Point defects in crystals that contain molybdenum: calculated substitution energy, density of states near the Fermi level and change in volume per atom

I calculated the substitution energy, density of states near the Fermi level and change in volume per atom of 17 point defects in crystals that contain molybdenum with r2SCAN in VASP and list the results in the table below.

```
crystal	crystal structure	defect	substitution energy (eV)	DOS within 0.4 eV of the Fermi level (states/eV per atom)	change in volume (%)
TiMoC2	R-3m	Pb-doped, cell of 28 atoms	6.9	0.320	3.6
MoP	WC type	Bi-doped, cell of 36 atoms	6.1	0.381	3.5
Ti2NbMoN4	P-3m1	Sb-doped, cell of 32 atoms	5.0	0.526	2.5
TiMoN2	P-6	In-doped, cell of 36 atoms	3.3	0.202	1.8
MoB2	P6/mmm	S-doped, cell of 24 atoms	2.8	0.275	15.1
Al5Mo	R-3c	Pb-doped, cell of 36 atoms	2.7	0.272	2.2
MoN	P6_3/mmc	Fe-doped, cell of 32 atoms	0.9	0.371	-0.5
Mo	bcc	In-doped, cell of 32 atoms	0.8	0.562	0.8
W2MoSi6	Fmmm	Ge-doped, cell of 27 atoms	0.7	0.102	0.7
TiTa2MoC2	P3m1	W-doped, cell of 24 atoms	0.6	0.356	-0.3
Mo3Si	Pm-3n	Ga-doped, cell of 32 atoms	0.5	0.460	0.4
ZrMo2	cubic Laves	Hf-doped, cell of 24 atoms	-0.1	0.567	-0.3
Nb3Mo13	Pm-3m	Re-doped, cell of 32 atoms	-0.1	0.472	-0.2
Ta2WMoC4	Amm2	S-doped, cell of 24 atoms	-1.1	0.419	2.8
CrMo3CN3	P3m1	O-doped, cell of 32 atoms	-1.7	0.461	0.1
HfMoCN	P3m1	O-doped, cell of 36 atoms	-1.8	0.356	0.2
W2MoN3	P-6m2	Ti-doped, cell of 24 atoms	-4.5	0.400	-0.6
```

In general, the change in volume per atom is larger where the substitution energy is higher, although the trend is not strict. An exception: Fe-doped MoN has a higher substitution energy than S-doped Ta2WMoC4 (0.9 eV against −1.1 eV), yet its change in volume per atom of −0.5 % is smaller than the 2.8 % of S-doped Ta2WMoC4. Among the crystals, 4 contain titanium. Their mean substitution energy is 4.0 eV, compared with 0.4 eV for the others. I consider neutral defects only, with energies taken relative to the pure elements as the reservoirs for exchanged atoms.